# Surface energy and mean nearest-neighbour distance of films that contain silicon: calculated values

This table collects surface energy and mean nearest-neighbour distance for 7 films that contain silicon, all obtained from MACE-MPA-0 calculations in MACE.

```
crystal	crystal structure	film	surface energy (J/m²)	mean nearest-neighbour distance (Å)
SiGeN2O(010)	Cc	11.3 Å	1.68	1.693
Ti2NiIrSi2(100)	Pmn2_1	7.4 Å	2.44	2.419
VW2Si6(001)	Immm	9.5 Å	2.57	2.510
TiVSi3Ge(100)	C2	4.2 Å	1.44	2.521
VWSi3Ge(010)	Amm2	6.8 Å	1.63	2.532
TaWSi2Ge2(100)	C2/m	8.2 Å	1.53	2.589
CaAl2Si2(11-20)	P-3m1	6.2 Å	0.94	2.593
```

The surface energy ranges from 0.94 J/m² for CaAl2Si2(11-20) to 2.57 J/m² for VW2Si6(001). Most crystals with a higher surface energy show a smaller mean nearest-neighbour distance. VW2Si6(001) departs from the tendency relative to SiGeN2O(010): a higher surface energy (2.57 J/m² against 1.68 J/m²) with a larger mean nearest-neighbour distance (2.510 Å against 1.693 Å).